**Calculated change in volume per atom and substitution energy for a set of tantalum-doped crystals**

For 8 tantalum-doped crystals, the change in volume per atom and substitution energy were computed with PET-OMat-S in UPET. The table shows them.

| crystal | crystal structure | defect | change in volume (%) | substitution energy (eV) |
|---|---|---|---|---|
| ZrHfSiGeO8 | I-4 | Ta-doped, cell of 48 atoms | -1.00 | 2.1 |
| CaIrO3 | Cmcm | Ta-doped, cell of 30 atoms | 1.01 | -6.6 |
| W2Mo5 | C2/m | Ta-doped, cell of 28 atoms | 0.47 | -0.5 |
| HfTi3 | P4/mmm | Ta-doped, cell of 32 atoms | -0.73 | 0.1 |
| LaAlO3 | R-3c | Ta-doped, cell of 40 atoms | -0.25 | 6.4 |
| Zr5Si3 | P6_3/mcm | Ta-doped, cell of 32 atoms | -0.94 | 0.2 |
| ZrN | rock salt | Ta-doped, cell of 54 atoms | -0.49 | 1.8 |
| Hf2Ti2NbN5 | R3m | Ta-doped, cell of 40 atoms | -0.10 | -0.1 |

The substitution energy ranges from -6.6 eV for Ta-doped CaIrO3 to 6.4 eV for Ta-doped LaAlO3. Crystals with a higher substitution energy mostly have a smaller change in volume per atom, though not without exceptions. An exception is Ta-doped LaAlO3: its substitution energy is higher than that of Ta-doped Zr5Si3 (6.4 eV against 0.2 eV), yet its change in volume per atom is larger (-0.25 % against -0.94 %).

The defects are neutral, and their energies are for atoms exchanged with the pure elements.